Calculated elastic constant C12, mean nearest-neighbour distance and elastic constant C11 for crystals of two elements

Listed here are 9 crystals of two elements together with their elastic constant C12, mean nearest-neighbour distance and elastic constant C11. The values come from r2SCAN+D4 calculations run in the unnamed code.

```
crystal               C12 (GPa)  mean nearest-neighbour distance (Å)  C11 (GPa)
AuSb2 (fluorite)          79.27                               2.9485       86.5
In2Au (antifluorite)      61.03                               2.8323       98.6
CuBr (zinc blende)        48.10                               2.4366       60.0
InAs (zinc blende)        46.96                               2.6357       84.4
CdSe (P4/nmm)             45.65                               2.7205       57.2
AgBr (zinc blende)        33.61                               2.6895       34.8
ZnSe (P4/nmm)             14.31                               2.5031       85.5
LiH (rock salt)           12.12                               1.9933       85.1
NaH (rock salt)           11.76                               2.3903       50.1
```

The mean nearest-neighbour distance is largest for AuSb2 and smallest for LiH, with values of 2.9485 Å and 1.9933 Å. Crystals with a larger mean nearest-neighbour distance tend to have a higher elastic constant C12 as well. Compare AgBr with CuBr: the mean nearest-neighbour distance is 2.6895 Å for AgBr and 2.4366 Å for CuBr, so AgBr has the larger mean nearest-neighbour distance. Its elastic constant C12, however, is lower, 33.61 GPa against 48.10 GPa.